### Calculated band gap, ionisation energy, surface energy and mean nearest-neighbour distance of films with (001) faces

For 9 films with (001) faces, the table gives the band gap, ionisation energy, surface energy and mean nearest-neighbour distance as PBEsol calculations in SIESTA 5.4.2 yield them.

| crystal | crystal structure | film | band gap (eV) | ionisation energy (eV) | surface energy (J/m²) | mean nearest-neighbour distance (Å) |
|---|---|---|---|---|---|---|
| NaF(001) | rock salt | 9.3 Å | 6.07 | 6.682 | 0.34 | 2.3166 |
| CsClO4(001) | F-43m | 4.0 Å | 5.83 | 6.714 | 0.10 | 1.7850 |
| NaCl(001) | rock salt | 14.0 Å | 5.20 | 6.540 | 0.20 | 2.7901 |
| PbF2(001) | P4_12_12 | 6.0 Å | 4.01 | 5.926 | 0.42 | 2.3526 |
| LaNbO4(001) | I4_1/a | 8.8 Å | 3.75 | 6.698 | 0.79 | 1.9592 |
| Ta2O5(001) | C2/c | 5.4 Å | 2.60 | 7.354 | 1.71 | 1.8293 |
| BaSe(001) | rock salt | 13.1 Å | 2.17 | 3.913 | 0.39 | 3.2220 |
| Ba2TiO4(001) | I4/mmm | 20.2 Å | 1.76 | 2.808 | 0.52 | 2.1925 |
| AgCl(001) | rock salt | 16.3 Å | 1.08 | 5.505 | 0.24 | 2.7007 |

Of all entries, Ta2O5(001) shows the highest ionisation energy (7.354 eV), while Ba2TiO4(001) shows the lowest (2.808 eV). As a rule, the crystals with the larger mean nearest-neighbour distance show the lower ionisation energy. NaCl(001) and Ba2TiO4(001) run against this trend: NaCl(001) has the larger mean nearest-neighbour distance (2.7901 Å against 2.1925 Å), yet its ionisation energy is higher, 6.540 eV against 2.808 eV.